**Calculated lattice parameter a and Poisson's ratio for crystals with the hcp structure**

Using the chgnet package with CHGNet 0.3.0, we computed the lattice parameter a and Poisson's ratio of 7 crystals with the hcp structure. The table summarizes the results.

```
crystal  a (Å)  Poisson's ratio
Pt        2.82             0.45
Al        2.83             0.40
Zr        3.21             0.45
Ti        2.93             0.45
Co        2.50             0.35
Ru        2.74             0.43
Ni        2.48             0.34
```

On the whole, entries whose Poisson's ratio is higher also show a larger lattice parameter a. Pt runs against this trend: its Poisson's ratio is higher than that of Al (0.45 against 0.40), yet its lattice parameter a, at 2.82 Å, is smaller than the 2.83 Å of Al.